**Calculated formation energy and density of crystals of space group P4/mmm**

Calculations with r2SCAN in VASP were carried out for 10 crystals of space group P4/mmm. The resulting formation energy and density are summarized in the table.

| crystal | formation energy (eV/atom) | density (g/cm³) |
|---|---|---|
| Ca2Ti2O5 | -3.1837 | 3.884 |
| Sr2HfSnO6 | -3.1082 | 6.916 |
| LaSc2AlO6 | -2.7160 | 4.503 |
| K2TaVO6 | -2.6294 | 5.656 |
| BaYFe2O5 | -2.5596 | 6.044 |
| Ba2RuSnO6 | -2.2460 | 7.213 |
| Mg2ZnSnO4 | -1.8394 | 5.309 |
| Re3MoO12 | -1.7636 | 6.551 |
| TiPbTeO2 | -1.4382 | 7.430 |
| TaNbMo6 | -0.1080 | 10.896 |

The highest density in the table is found for TaNbMo6 (10.896 g/cm³), and the lowest density for Ca2Ti2O5 (3.884 g/cm³). Crystals with a higher density tend to have a higher formation energy as well. The tendency does not hold for Sr2HfSnO6 and Mg2ZnSnO4. With a density of 6.916 g/cm³, Sr2HfSnO6 exceeds Mg2ZnSnO4 (5.309 g/cm³), but its formation energy, -3.1082 eV/atom, is lower than that of Mg2ZnSnO4, -1.8394 eV/atom.